**Outward shift of the neighbours and defect formation energy for point defects in crystals that contain aluminium**

This table holds calculated outward shift of the neighbours and defect formation energy for 14 point defects in crystals that contain aluminium. The calculations used MACE-MPA-0 as implemented in MACE 0.3.16.

| crystal | crystal structure | defect | mean outward shift of neighbours (Å) | defect formation energy (eV) |
|---|---|---|---|---|
| AlGaIn2SbAs3 | Pm | Sb vacancy, cell of 31 atoms | -0.5 | 1.609 |
| AlGaIn2P4 | Cm | P vacancy (site 5 of 8), cell of 31 atoms | -0.3 | 1.816 |
| Al3Ga3AsP5 | Cm | Al vacancy (next to 1 As and 3 P), cell of 23 atoms | -0.2 | 3.567 |
| AlGaIn2As4 | R3m | Al-on-In antisite (site 1 of 2), cell of 32 atoms | -0.1 | -0.526 |
| Al4As3P | Cm | P-on-As antisite (site 2 of 4), cell of 32 atoms | -0.1 | -0.238 |
| TiAlNi2 | Heusler | Ni vacancy, cell of 31 atoms | -0.1 | 1.242 |
| AlGa2N3 | Cm | Al-on-Ga antisite (site 3 of 4), cell of 24 atoms | 0.0 | -1.865 |
| Al7Cu | R-3m | Al vacancy (site 3 of 4), cell of 31 atoms | 0.0 | 0.732 |
| MgAl2 | P-3m1 | Al vacancy, cell of 26 atoms | 0.0 | 0.730 |
| Al2InBSb4 | Pmm2 | B vacancy, cell of 31 atoms | 0.0 | -0.650 |
| AlBN2 | R3m | N vacancy (next to 1 B), cell of 27 atoms | 0.1 | 4.337 |
| ScAl3C3 | P6_3/mmc | Sc vacancy, cell of 55 atoms | 0.1 | 5.643 |
| AlGaB2P4 | P3m1 | Ga-on-B antisite (site 2 of 2), cell of 32 atoms | 0.2 | -0.392 |
| Al6GaBP8 | P-42m | P vacancy (next to 1 B), cell of 31 atoms | 0.7 | 2.680 |

No clear relation between the outward shift of the neighbours and the defect formation energy is seen in this table.

Defects are neutral. Energies refer to atoms exchanged with the pure elements.